Calculated bulk modulus, shear modulus and mean nearest-neighbour distance for crystals of four elements

What you see in the table are the bulk modulus, shear modulus and mean nearest-neighbour distance of 11 crystals of four elements, calculated with SevenNet-0 using SevenNet.

```
crystal              bulk modulus (GPa)  shear modulus (GPa)  mean nearest-neighbour distance (Å)
Mg2ZnCd2Te5 (R3m)                  36.6                 11.5                                2.788
CsLaAl2Ge2 (Pmm2)                  36.3                 13.6                                2.822
In6SbAs2P3 (P31m)                  45.4                 18.3                                2.616
CoPtSiGe (Pmn2_1)                 147.4                 33.0                                2.365
TiCrCo2Sb2 (R3m)                  109.7                 34.7                                2.526
AlIn2Cu3O6 (C2/m)                 135.6                 36.5                                1.918
La2Co3AuSi4 (P-4m2)               119.3                 38.5                                2.538
Co3Rh3WMo (P-4m2)                 223.8                 44.3                                2.629
BaSrPb2O6 (Cmmm)                  100.6                 50.0                                2.300
AlGa3In2N6 (P1)                   162.8                 77.9                                1.977
Al4SiSnO10 (Amm2)                 184.9                 87.2                                1.843
```

- The shear modulus is highest for Al4SiSnO10 (87.2 GPa) and lowest for Mg2ZnCd2Te5 (11.5 GPa).
- Roughly speaking, the crystals that have the higher shear modulus are also the ones with the higher bulk modulus, though there are exceptions.
- One pair that breaks the pattern is BaSrPb2O6 and CoPtSiGe. The shear modulus of BaSrPb2O6 is 50.0 GPa and that of CoPtSiGe is 33.0 GPa, yet the bulk modulus of BaSrPb2O6, 100.6 GPa, is lower than the 147.4 GPa of CoPtSiGe.
- Comparing AlGa3In2N6 with Co3Rh3WMo likewise goes against the trend. With 77.9 GPa, AlGa3In2N6 has a higher shear modulus than Co3Rh3WMo at 44.3 GPa, but AlGa3In2N6 ends up with a bulk modulus of 162.8 GPa, which is lower than the 223.8 GPa we get for Co3Rh3WMo.
- Group the crystals into those that contain oxygen, 3 of them, and the others. The mean shear modulus is 57.9 GPa for the first group and 34.0 GPa for the second.

These results say nothing about whether every crystal here can be made. Some are known only on paper.